Calculations with PBE+D3(BJ) in GPAW gave the ionisation energy and minimum direct gap of 9 films that contain aluminium, which are listed here. The geometries used here had been relaxed with LDA.

```
crystal,crystal structure,film,ionisation energy (eV),minimum direct gap (eV)
AlN(10-10),wurtzite,10.7 Å,5.596,2.8
GaAlP2(11-20),P3m1,3.8 Å,5.732,2.2
AlIn2As2P(010),Cm,4.1 Å,5.335,1.8
Al4As3P(10-10),–,"14 Å, P at the surface",5.450,1.7
AlAs(10-10),–,"14 Å, As at the surface",5.306,1.7
AlInAsP(11-20),R3m,8.1 Å,5.344,1.6
Al2InAs3(100),I-4m2,8.2 Å,5.124,1.5
Al4As3N(10-10),–,"14 Å, N at the surface",4.712,1.0
Al4SbAs3(10-10),–,"14 Å, Sb at the surface",4.416,0.8
```

As a rule, though with exceptions, the crystals with a higher ionisation energy also have a larger minimum direct gap. Al4As3P(10-10) and AlIn2As2P(010) run against this tendency: Al4As3P(10-10) has the higher ionisation energy (5.450 eV against 5.335 eV), yet its minimum direct gap is smaller (1.7 eV against 1.8 eV).